Table of band gaps, crystals that contain oxygen

We calculated band gaps for 15 crystals that contain oxygen. The runs used RPBE in VASP. Results are in the table. Geometry relaxation was done with a different method, PBE, before these calculations. The calculations do not give the mean atomic mass. The formula fixes it.

| crystal | structure | band gap (eV) | mean atomic mass (u) |
|---|---|---|---|
| WMoO6 | P4/mmm | 0.20 | 46.97 |
| Zr2CO | Fd-3m | 0.00 | 52.61 |
| HfV2IrO8 | C2/m | 0.00 | 50.05 |
| PbAs2O6 | P-31m | 2.19 | 50.34 |
| Ba2LaTaO6 | R-3 | 3.72 | 69.05 |
| SrCaTiO4 | I4mm | 1.93 | 34.22 |
| VO2 | C2/m | 0.00 | 27.65 |
| BaPbSO2 | P4/mmm | 0.00 | 81.72 |
| ZrO2 | P4_2/nmc | 4.06 | 41.07 |
| ZrHf3O8 | P-4m2 | 4.37 | 62.89 |
| HfIrRu2O8 | C2/m | 0.00 | 58.40 |
| KLiNb2O6 | R3m | 1.08 | 32.78 |
| TaSbO5 | I4mm | 1.85 | 54.67 |
| Sr2HfNbO6 | P4/mmm | 0.00 | 54.26 |
| CaZr2PbO6 | P4/mmm | 2.93 | 52.57 |

A similar mean atomic mass does not mean a similar band gap. HfV2IrO8 and PbAs2O6 show 50.05 u and 50.34 u, but 0.00 eV and 2.19 eV. There is no clear trend between the mean atomic mass and the band gap here. Mean band gap: 2.84 eV for the 4 crystals that contain zirconium, 1.00 eV for the rest.